# The minimum direct gaps of crystals of space group Pmm2

The following table holds results for 6 crystals of space group Pmm2, namely their minimum direct gaps. These were computed with PW91 in Quantum ESPRESSO 7.5. The crystal structures used here were relaxed beforehand with PBEsol. The mean atomic mass is taken from the formula of each crystal and does not come from the calculations.

```json
[
  {"crystal": "Al4SbAsP2", "mean atomic mass (u)": 45.82, "minimum direct gap (eV)": 0.71},
  {"crystal": "AlInAsP", "mean atomic mass (u)": 61.92, "minimum direct gap (eV)": 0.80},
  {"crystal": "Al4BiSbP2", "mean atomic mass (u)": 62.58, "minimum direct gap (eV)": 0.29},
  {"crystal": "Sr2TaBiO6", "mean atomic mass (u)": 66.12, "minimum direct gap (eV)": 2.16},
  {"crystal": "Ba2NbBiO6", "mean atomic mass (u)": 67.25, "minimum direct gap (eV)": 2.30},
  {"crystal": "LaAlAsP", "mean atomic mass (u)": 67.95, "minimum direct gap (eV)": 0.36}
]
```

The minimum direct gap ranges from 0.29 eV for Al4BiSbP2 to 2.30 eV for Ba2NbBiO6. In this table, the minimum direct gap and the mean atomic mass show no clear relation to each other. If only the 3 crystals that contain bismuth are considered, the mean minimum direct gap is 1.58 eV. The remaining crystals give a mean of 0.62 eV.

Not every crystal considered here is necessarily one that can be made, and calculations like these do not settle the question. Some exist only on paper.